The table below lists the work function and density of states near the Fermi level of 15 films with (11-20) faces, calculated with PBEsol in VASP 6.6.1. The geometries come from an earlier relaxation with PBE.

```
crystal          crystal structure                     film  work function (eV)  DOS within 0.2 eV of the Fermi level (states/eV per atom)
HfNbC2(11-20)                    –   8 Å, Nb at the surface                 3.7                                                      0.285
SnGeSiC(11-20)                 R3m                    9.4 Å                 4.6                                                      0.330
Ba4Ca6N5(11-20)                  –   9 Å, Ba at the surface                 2.0                                                      0.364
InCu2Sb(11-20)               P-6m2                   12.6 Å                 4.4                                                      0.389
Si2GeC(11-20)                 P3m1                    5.2 Å                 5.0                                                      0.503
In2Bi3(11-20)                    –  12 Å, In at the surface                 3.8                                                      0.597
Ta3W2C5(11-20)                   –    8 Å, W at the surface                 4.7                                                      0.598
SnBi(11-20)                      –   9 Å, Sn at the surface                 4.2                                                      0.641
Zr2Nb3N5(11-20)                  –   8 Å, Zr at the surface                 3.6                                                      0.664
BaGaCu2(11-20)                R-3m                    8.7 Å                 3.1                                                      0.710
MoP(11-20)                 WC type                   14.6 Å                 4.6                                                      0.718
TaAl(11-20)                   R-3m                    8.8 Å                 3.8                                                      0.756
Mo2C(11-20)                  P-3m1                    7.7 Å                 4.1                                                      0.766
CoNiRu(11-20)                 P3m1                    3.9 Å                 4.5                                                      1.687
Rh(11-20)                      hcp                    5.5 Å                 4.8                                                      2.108
```

Of the crystals in the table, Rh(11-20) has the highest density of states near the Fermi level (2.108 states/eV per atom) and HfNbC2(11-20) the lowest density of states near the Fermi level (0.285 states/eV per atom). In this table there is no clear relation between the density of states near the Fermi level and the work function. Although the density of states near the Fermi level of BaGaCu2(11-20) (0.710 states/eV per atom) is almost equal to that of MoP(11-20) (0.718 states/eV per atom), their work functions differ clearly, at 3.1 eV and 4.6 eV.